# Lattice parameter a and density of crystals of space group Pmm2 that contain selenium

Consider the 7 crystals of space group Pmm2 that contain selenium in the table below, whose lattice parameter a and density have been obtained from PBEsol calculations run in CP2K. Note that the column for the mean atomic mass comes from the formula alone and not from the calculations.

| crystal | mean atomic mass (u) | a (Å) | density (g/cm³) |
|---|---|---|---|
| ZrHfSe2O2 | 76.61 | 3.914 | 6.491 |
| CsBiTeSe | 137.12 | 4.775 | 4.527 |
| CsGaTeSe | 102.30 | 4.066 | 4.447 |
| Ge3SnTeSe2S | 81.78 | 4.041 | 5.522 |
| CsScTeSe | 96.11 | 4.348 | 3.732 |
| SnPb3TeSe2S | 132.24 | 4.362 | 7.409 |
| Ru2AsSe | 89.01 | 3.020 | 8.955 |

There is a general tendency for the lattice parameter a to be larger in crystals whose mean atomic mass is higher, even if not every pair follows it. A case that runs against it is CsGaTeSe, whose mean atomic mass of 102.30 u exceeds the 96.11 u of CsScTeSe, while its lattice parameter a of 4.066 Å is smaller than the value for CsScTeSe, 4.348 Å. Of all the crystals in the table, CsBiTeSe has the largest lattice parameter a, 4.775 Å, and Ru2AsSe the smallest, 3.020 Å.